The table below contains 12 crystals of space group Cmmm. For each of them it gives the longitudinal speed of sound, density of states near the Fermi level, heat capacity at 300 K and Grüneisen parameter, which were calculated with PBEsol using VASP.

| crystal | longitudinal speed of sound (km/s) | DOS within 0.2 eV of the Fermi level (states/eV per atom) | isobaric heat capacity at 300 K (J/(K·mol of atoms)) | Grüneisen parameter at 300 K |
|---|---|---|---|---|
| ZrHfNi4Si4 | 6.3 | 0.53 | 22.30 | 1.739 |
| ZrHfCo4Si4 | 6.8 | 0.52 | 21.74 | 1.663 |
| Al3Ni5 | 6.6 | 0.47 | 22.89 | 1.807 |
| TaMo3 | 5.8 | 0.47 | 23.81 | 1.611 |
| NbWMo2 | 5.9 | 0.45 | 23.75 | 1.581 |
| TiAl2 | 8.0 | 0.44 | 22.46 | 1.471 |
| TaW3 | 5.0 | 0.37 | 24.16 | 1.643 |
| Al3Ag | 5.3 | 0.35 | 24.45 | 2.337 |
| Al3Pd5 | 5.5 | 0.34 | 23.91 | 2.247 |
| Al3Pt5 | 4.7 | 0.31 | 24.03 | 2.567 |
| TiTaAl6 | 7.1 | 0.29 | 22.37 | 1.506 |
| TaNbAl6 | 7.0 | 0.14 | 22.21 | 1.530 |

TiAl2 has the highest longitudinal speed of sound in this set, 8.0 km/s, while Al3Pt5 has the lowest, 4.7 km/s. As a general tendency, the longitudinal speed of sound is lower where the heat capacity at 300 K is higher. TiAl2 and ZrHfCo4Si4 go against this tendency. The heat capacity at 300 K of TiAl2 (22.46 J/(K·mol of atoms)) is higher than that of ZrHfCo4Si4 (21.74 J/(K·mol of atoms)), yet its longitudinal speed of sound (8.0 km/s) is higher than the longitudinal speed of sound of ZrHfCo4Si4 (6.8 km/s). The same kind of exception appears for Al3Ag and Al3Pt5. Although Al3Ag has the higher heat capacity at 300 K, with 24.45 J/(K·mol of atoms) against 24.03 J/(K·mol of atoms), the longitudinal speed of sound of Al3Ag is higher, at 5.3 km/s compared with 4.7 km/s for Al3Pt5.